The following table contains calculated distance to the site's neighbours and change in volume per atom for 16 point defects in crystals that contain niobium. All calculations used PBEsol and were run in GPAW 26.7.0.

```
crystal	crystal structure	defect	mean distance to neighbours (Å)	change in volume (%)
NbWC	P4/nmm	Zr-doped, cell of 24 atoms	2.279	1.06
TiNbAlC	P-3m1	12.5% V	2.058	-1.14
HfNbC2	P4/mmm	Zr-doped, cell of 32 atoms	2.273	0.18
NbAlPb2O6	P4/mmm	16.7% F	1.987	1.51
NbAs	I4_1md	25% Mo	2.582	-2.11
TaNb3As2P2	Cm	Ti-doped, cell of 24 atoms	2.535	-0.32
TiNbAl6	P4/mmm	Cd-doped, cell of 32 atoms	2.863	1.28
Ti2NbAl3	P-3m1	Ge-doped, cell of 36 atoms	2.814	-0.22
TaNb3P4	C2	Zr-doped, cell of 32 atoms	2.573	0.96
Ta2NbWC4	P3m1	Zr-doped, cell of 32 atoms	2.282	0.82
Nb4SiC3	P6_3/mmc	16.7% Sb	2.813	1.33
TaNbC	P3m1	8.33% Sc	2.257	0.40
Nb3Al	Pm-3n	16.7% Zr	3.037	3.16
NbSn2	Fddd	12.5% Sb	3.345	-0.44
NbSi3C4	P3m1	Ta-doped, cell of 32 atoms	2.077	-0.02
NbFeCo3Cu3	P-4m2	8.33% Zn	2.614	1.10
```

Across the table, the change in volume per atom is largest for Nb3Al with 16.7% Zr (3.16 %) and smallest for NbAs with 25% Mo (-2.11 %). The data do not reveal any clear connection between the distance to the site's neighbours and the change in volume per atom. With a distance to the site's neighbours of 2.582 Å for NbAs with 25% Mo and 2.573 Å for Zr-doped TaNb3P4, the two crystals are almost equal in this respect, but the change in volume per atom is -2.11 % for NbAs with 25% Mo and 0.96 % for Zr-doped TaNb3P4.